Each row of the table is one of 8 point defects in crystals that contain hydrogen. The columns give the change in volume per atom and density of states near the Fermi level. All entries were obtained with PBE in GPAW.

```
crystal     crystal structure                      defect  change in volume (%)  DOS within 0.4 eV of the Fermi level (states/eV per atom)
SrGa2H2                 P-3m1  Zr-doped, cell of 40 atoms                -3.831                                                      0.155
InH2F                  P4/mmm  Ga-doped, cell of 32 atoms                -2.851                                                      0.054
NaLiGaH2                 I4mm  Si-doped, cell of 25 atoms                -1.469                                                      0.113
BaGa2H2                 P-3m1   F-doped, cell of 30 atoms                 1.942                                                      0.082
ZrHfH4                   C2/m                     6.25% F                 3.501                                                      0.301
Ca2ZnGe3H2                 Pm  Rb-doped, cell of 32 atoms                 3.904                                                      0.115
NbH2                 fluorite   C-doped, cell of 24 atoms                 4.459                                                      0.422
MoH                  P4_2/mmc                       25% F                12.669                                                      0.519
```

Sorted by change in volume per atom, the table starts with Zr-doped SrGa2H2 at -3.831 %. It ends with MoH with 25% F at 12.669 %. In most pairs of crystals, the one with the higher density of states near the Fermi level also has the larger change in volume per atom. An exception appears with Zr-doped SrGa2H2 and F-doped BaGa2H2. With 0.155 states/eV per atom, Zr-doped SrGa2H2 has the higher density of states near the Fermi level, while F-doped BaGa2H2 has 0.082 states/eV per atom. The change in volume per atom of Zr-doped SrGa2H2, -3.831 %, is smaller than the 1.942 % of F-doped BaGa2H2. Taken together, the 3 crystals that contain gallium average -1.119 % in change in volume per atom. The remaining crystals average 4.336 %.